Using MACE at the MACE-MPA-0 level, we computed the volume per atom and maximum zone-centre phonon frequency without LO shift of 8 crystals that contain thallium. The table collects these results. The column with the mean atomic mass comes straight from the formula, not from the calculations.

\begin{tabular}{lrrr}
\hline
crystal & volume per atom (Å³) & max. phonon at Γ, no LO shift (cm⁻¹) & mean atomic mass (u) \\
\hline
AlTlCO (P6\_3mc) & 13.790 & 577.5 & 65 \\
Sr2Tl2CuO6 (Cmce) & 15.107 & 577.3 & 68 \\
InTl2CuCl6 (P-3m1) & 29.024 & 254.7 & 80 \\
GaTlTeSe (Fmmm) & 30.701 & 233.4 & 120 \\
TlSe (I4/mcm) & 31.088 & 183.7 & 142 \\
LiTlSnAs2 (P-4m2) & 31.160 & 266.7 & 96 \\
InTl2AgCl6 (P-3m1) & 31.313 & 253.0 & 84 \\
InTl2AuCl6 (P-3m1) & 31.959 & 247.3 & 93 \\
\hline
\end{tabular}

Compare the maximum zone-centre phonon frequency without LO shift with the mean atomic mass: where the first is higher, the second is usually lower. The tendency does not hold for LiTlSnAs2 and InTl2AgCl6. The maximum zone-centre phonon frequency without LO shift of LiTlSnAs2 is higher, 266.7 cm⁻¹ against 253.0 cm⁻¹, but its mean atomic mass, 96 u, is higher than that of InTl2AgCl6, 84 u.

Along InTl2CuCl6 254.7 cm⁻¹, InTl2AgCl6 253.0 cm⁻¹, InTl2AuCl6 247.3 cm⁻¹, where a single element is replaced by the next one down its group, the maximum zone-centre phonon frequency without LO shift decreases steadily. The maximum zone-centre phonon frequency without LO shift ranges from 183.7 cm⁻¹ for TlSe to 577.5 cm⁻¹ for AlTlCO.